Calculated energy above the bulk and net spin moment per atom of single layers

The energy above the bulk and net spin moment per atom of 9 single layers are collected here. Each value is the result of a calculation with rev-vdW-DF2 in VASP.

| crystal | energy above the bulk (J/m²) | net moment per atom (μB) |
|---|---|---|
| FeBr3 | 0.2 | 1.2 |
| Mn2As3P2Cl3 | 0.5 | 0.8 |
| Cr2Cl3F3 | 0.2 | 0.8 |
| MnBi2S4 | 0.3 | 0.7 |
| MnGeP2Se6 | 0.3 | 0.5 |
| TaCrSe4 | 0.4 | 0.4 |
| Mn2AsPS6 | 0.1 | 0.4 |
| Ag2ReCl6 | 0.3 | 0.3 |
| NiPbI4 | 0.2 | 0.3 |

Between the energy above the bulk and the net spin moment per atom, this table shows no clear connection.